Crystals that contain zinc: calculated mean nearest-neighbour distance and density

For 16 crystals that contain zinc we collect here the mean nearest-neighbour distance and density, obtained from calculations with r2SCAN+D3(BJ) in GPAW. Only the mean atomic mass is not a calculated quantity here. It is determined by the chemical formula.

| crystal | structure | mean nearest-neighbour distance (Å) | density (g/cm³) | mean atomic mass (u) |
|---|---|---|---|---|
| ZnS | rock salt | 2.515 | 5.1 | 49 |
| ZnSe | rock salt | 2.641 | 6.5 | 72 |
| ZnO | rock salt | 2.126 | 7.0 | 41 |
| ZnI2 | P4_2/nmc | 2.622 | 4.9 | 106 |
| ZnBr2 | R-3m | 2.612 | 5.0 | 75 |
| ZnCdSeS | P3m1 | 2.440 | 5.1 | 72 |
| Zn2TeSe | P3m1 | 2.487 | 5.6 | 84 |
| ZnO | P4_2/mnm | 1.930 | 5.5 | 41 |
| MgZnTe2 | P3m1 | 2.669 | 4.7 | 86 |
| ZnSiN2 | P-6m2 | 1.801 | 4.4 | 30 |
| ZnCd2Se3 | P3m1 | 2.535 | 5.6 | 88 |
| ZnHg | WC type | 2.811 | 11.5 | 133 |
| MgZnCl4 | P-4m2 | 2.307 | 2.6 | 39 |
| ZnPS3 | C2/m | 2.133 | 3.3 | 39 |
| ZnSn2O3 | P4/nmm | 2.145 | 5.8 | 58 |
| Zn2PF | P-6m2 | 2.325 | 4.6 | 45 |

There is a general tendency for the mean nearest-neighbour distance to be larger where the mean atomic mass is higher. The tendency breaks down for ZnCd2Se3 and ZnSe: ZnCd2Se3 has the higher mean atomic mass of the two (88 u against 72 u), yet its mean nearest-neighbour distance (2.535 Å) is smaller than that of ZnSe (2.641 Å). The mean nearest-neighbour distance is largest for ZnHg (2.811 Å) and smallest for ZnSiN2 (1.801 Å). A clear group trend appears in ZnO (rock salt) 2.126 Å, ZnS 2.515 Å, ZnSe 2.641 Å, where the mean nearest-neighbour distance increases step by step as one element moves down its group.